For 7 crystals that contain potassium, the elastic constant C12, elastic constant C11, shear modulus and maximum zone-centre phonon frequency without LO shift were calculated with PBE+D3(BJ) using SIESTA, and the results are collected in the following table.

| crystal | C12 (GPa) | C11 (GPa) | shear modulus (GPa) | max. phonon at Γ, no LO shift (cm⁻¹) |
|---|---|---|---|---|
| KSr2AsBr2 (P-6m2) | 22.7 | 45.97 | 14 | 191.26 |
| KAgSiF6 (F-43m) | 30.5 | 83.05 | 14 | 686.84 |
| KSr2AsCl2 (P-6m2) | 25.1 | 50.96 | 14 | 204.14 |
| KAgSnF6 (F-43m) | 22.1 | 67.06 | 7 | 512.34 |
| KPb2PCl2 (P-6m2) | 27.4 | 47.48 | 15 | 238.58 |
| KAgGeF6 (F-43m) | 24.1 | 71.24 | 10 | 544.65 |
| K2MgH2F2 (I4/mmm) | 17.9 | 80.86 | 22 | 1101.77 |

A tendency can be seen for the elastic constant C11 to be higher in crystals whose maximum zone-centre phonon frequency without LO shift is higher. An exception to the tendency is found in KPb2PCl2 and KSr2AsCl2, where the maximum zone-centre phonon frequency without LO shift is higher for KPb2PCl2 (238.58 cm⁻¹ versus 204.14 cm⁻¹) while the elastic constant C11 of KPb2PCl2 is lower (47.48 GPa versus 50.96 GPa). Of all the entries, K2MgH2F2 reaches the highest maximum zone-centre phonon frequency without LO shift and KSr2AsBr2 the lowest maximum zone-centre phonon frequency without LO shift, at 1101.77 cm⁻¹ and 191.26 cm⁻¹ respectively. A mean maximum zone-centre phonon frequency without LO shift of 711.40 cm⁻¹ is found for the 4 crystals that contain fluorine, compared with 211.33 cm⁻¹ for the others. Replacing one element by the next one down its group, as in KAgSiF6 686.84 cm⁻¹, KAgGeF6 544.65 cm⁻¹, KAgSnF6 512.34 cm⁻¹, lowers the maximum zone-centre phonon frequency without LO shift at each step.